**Calculated densities of states near the Fermi level of crystals of space group F-43m**

We computed the densities of states near the Fermi level of 7 crystals of space group F-43m at the revTPSS level in VASP, and the table gathers the values. Before the calculations reported here, each structure was relaxed with r2SCAN. Unlike the calculated values, the mean atomic mass comes from the formula rather than from the calculations.

```
crystal     mean atomic mass (u)  DOS within 0.2 eV of the Fermi level (states/eV per atom)
KSrNbPO6                      35                                                       0.39
Li2AuSn                       82                                                       0.25
SrCaHfNbO6                    50                                                       0.22
KSrNbBiO6                     52                                                       0.18
KSrTaNbO6                     50                                                       0.17
KSrNbSbO6                     44                                                       0.16
MgCu4Sn                       66                                                       0.15
```

At the top end of the density of states near the Fermi level values sits KSrNbPO6 with 0.39 states/eV per atom. At the bottom end is MgCu4Sn with 0.15 states/eV per atom. Knowing the density of states near the Fermi level of a crystal in this set says little about its mean atomic mass.